### Films with (111) faces: work function and density of states near the Fermi level

Using LDA as implemented in Quantum ESPRESSO, the work function and density of states near the Fermi level of 12 films with (111) faces were calculated. The results are shown below. All structures used here had first been relaxed with PBEsol.

| crystal | crystal structure | film | work function (eV) | DOS within 0.2 eV of the Fermi level (states/eV per atom) |
|---|---|---|---|---|
| In2Pt(111) | – | 15 Å, In at the surface | 4.370 | 0.40 |
| Rh3Ir2(111) | – | 11 Å, Ir at the surface | 5.869 | 1.33 |
| In3Pt2Sn(111) | – | 15 Å, Sn at the surface | 4.550 | 0.46 |
| NiSi2(111) | fluorite | 15.6 Å | 4.760 | 0.33 |
| Pd(111) | fcc | 9.0 Å | 5.684 | 2.18 |
| Pd2Rh3(111) | – | 11 Å, Pd at the surface | 5.449 | 1.34 |
| In(111) | bcc | 10.7 Å | 4.049 | 0.53 |
| HfTaIr6(111) | – | 9 Å, Ta at the surface | 5.428 | 1.03 |
| Au2Rh3(111) | – | 11 Å, Au at the surface | 5.571 | 1.15 |
| HfIr3(111) | – | 9 Å, Hf at the surface | 5.134 | 1.06 |
| Ta(111) | bcc | 10.4 Å | 4.124 | 1.10 |
| HfVIr6(111) | – | 9 Å, V at the surface | 5.415 | 1.14 |

Crystals with a higher density of states near the Fermi level mostly also have a larger work function. Not every pair follows the pattern. For In(111) and NiSi2(111), the densities of states near the Fermi level are 0.53 states/eV per atom and 0.33 states/eV per atom, so In(111) has the higher density of states near the Fermi level, yet the work functions are 4.049 eV and 4.760 eV, and the work function of In(111) is the smaller one. The tendency is broken again by Ta(111) and In3Pt2Sn(111). With 1.10 states/eV per atom, the density of states near the Fermi level of Ta(111) is higher than the 0.46 states/eV per atom of In3Pt2Sn(111), whereas its work function is smaller, at 4.124 eV compared with 4.550 eV. Among the 3 crystals that contain indium, the density of states near the Fermi level averages 0.46 states/eV per atom, while the others average 1.18 states/eV per atom.